## Crystals that contain oxygen: formation energy, degree of spin polarisation near the Fermi level and net spin moment per atom

The table below lists the formation energy, degree of spin polarisation near the Fermi level and net spin moment per atom of 6 crystals that contain oxygen. I calculate all values with PBEsol in SIESTA 5.4.2.

| crystal | structure | formation energy (eV/atom) | degree of spin polarisation (%) | net moment per atom (μB) |
|---|---|---|---|---|
| Lu2TiCoO6 | Fm-3m | -2.65 | 85 | 0.1 |
| ZrRu2PbO6 | P4/mmm | -1.37 | 39 | 0.1 |
| La2TiCoO6 | Fm-3m | -2.99 | 100 | 0.1 |
| LaTiO3 | P3m1 | -3.02 | 100 | 0.2 |
| NaFeO2 | R-3m | -1.51 | 8 | 1.2 |
| Fe3NiO | Pm-3m | -0.23 | 84 | 1.6 |

Compare Lu2TiCoO6 and Fe3NiO. Their degree of spin polarisation near the Fermi level is nearly equal, 85 % against 84 %, yet the formation energy is -2.65 eV/atom for the one and -0.23 eV/atom for the other. Crystals with a higher degree of spin polarisation near the Fermi level mostly have a lower formation energy, though not without exception. Compare Fe3NiO with NaFeO2. The degree of spin polarisation near the Fermi level is 84 % for Fe3NiO and 8 % for NaFeO2. The formation energy is -0.23 eV/atom and -1.51 eV/atom. So Fe3NiO has the higher degree of spin polarisation near the Fermi level and yet the higher formation energy. The crystals that contain titanium (3 of them) have a mean degree of spin polarisation near the Fermi level of 95 %, the others one of 44 %.